Each row is one of 13 crystals of four elements. The Poisson's ratio, Debye temperature, elastic constant C12 and Young's modulus come from calculations with PET-MAD-S 1.6. The program was UPET.

| crystal | structure | Poisson's ratio | elastic Debye temperature (K) | C12 (GPa) | Young's modulus (GPa) |
|---|---|---|---|---|---|
| Zr2Nb3C2N3 | I4mm | 0.262 | 614.76 | 217.43 | 336.4 |
| MgHg5Se3S3 | P3m1 | 0.373 | 158.89 | 44.20 | 38.4 |
| Mg2Cd4Se3S3 | P3m1 | 0.361 | 218.68 | 45.91 | 44.9 |
| BeAg2SnSe4 | I-42m | 0.336 | 213.98 | 46.15 | 51.7 |
| HfTaNbN3 | I4mm | 0.288 | 470.37 | 255.50 | 316.8 |
| InAuPtSn | P3m1 | 0.362 | 180.90 | 81.91 | 74.1 |
| BeAg2SnS4 | I-42m | 0.333 | 269.99 | 55.17 | 61.7 |
| LiZnPTe4 | I-4 | 0.283 | 163.16 | 10.73 | 28.6 |
| NaScAg2As2 | P-62m | 0.287 | 273.97 | 45.86 | 77.8 |
| HfTi4NbC6 | P3m1 | 0.206 | 761.22 | 124.36 | 433.0 |
| Hf2WCN2 | P3m1 | 0.230 | 523.36 | 146.19 | 442.8 |
| TaMo2CN2 | P3m1 | 0.248 | 581.84 | 167.49 | 404.0 |
| Ga2InB2As5 | I-4m2 | 0.235 | 379.39 | 33.96 | 130.5 |

The Young's modulus ranges from 28.6 GPa for LiZnPTe4 to 442.8 GPa for Hf2WCN2. Compare the Debye temperature with the Young's modulus. In most cases the crystal whose Debye temperature is higher also has the higher Young's modulus. Zr2Nb3C2N3 and Hf2WCN2 break the pattern. With 614.76 K against 523.36 K, Zr2Nb3C2N3 has the higher Debye temperature. Its Young's modulus of 336.4 GPa is lower than the 442.8 GPa of Hf2WCN2. Take the averages. The 4 crystals that contain carbon come to 404.1 GPa in Young's modulus, and the rest to 91.6 GPa. Calculations like these do not tell us whether every crystal here can be made. Some exist only on paper.